Calculated surface energy and mean nearest-neighbour distance of films that contain silicon

The table below gives the surface energy and mean nearest-neighbour distance of 18 films that contain silicon. All values were calculated with PET-OMAD-S in UPET 0.3.1.

| crystal | crystal structure | film | surface energy (J/m²) | mean nearest-neighbour distance (Å) |
|---|---|---|---|---|
| TaSi2(001) | Fddd | 13.0 Å | 2.2 | 2.5385 |
| ZrPtSi(110) | half-Heusler | 6.4 Å | 2.1 | 2.5179 |
| SiGeO4(010) | P2_1/c | 6.5 Å | 1.1 | 1.7630 |
| TiSi3C4(11-20) | P3m1 | 6.3 Å | 2.3 | 1.8350 |
| ZrCuSi2(100) | P4/nmm | 5.5 Å | 2.0 | 2.4587 |
| Nb2SiN3(10-10) | P-3m1 | 7.4 Å | 1.5 | 1.9106 |
| TiSi(100) | Cmmm | 3.6 Å | 1.6 | 2.5943 |
| FeSi2(110) | fluorite | 5.7 Å | 1.8 | 2.2711 |
| TiPdSi2(010) | P2_1/m | 5.3 Å | 1.4 | 2.4455 |
| TiTaSi4(110) | F222 | 6.2 Å | 2.6 | 2.4417 |
| PdSi(001) | Pnma | 6.1 Å | 1.7 | 2.4057 |
| Si2Sn(110) | I4_1/amd | 3.5 Å | 1.0 | 2.4218 |
| ZrSi2(001) | Fddd | 4.5 Å | 1.7 | 2.4907 |
| HfSiO4(010) | Cmmm | 13.0 Å | 1.3 | 1.8424 |
| SiO2(0001) | P3_121 | 12.7 Å | 2.3 | 1.6020 |
| WSi2(110) | I4/mmm | 11.4 Å | 2.2 | 2.5363 |
| SrSi2(001) | P4_132 | 4.9 Å | 0.8 | 2.6244 |
| MgSiN2(010) | Pna2_1 | 6.5 Å | 2.1 | 1.7757 |

The surface energy does not follow the mean nearest-neighbour distance in any clear way here.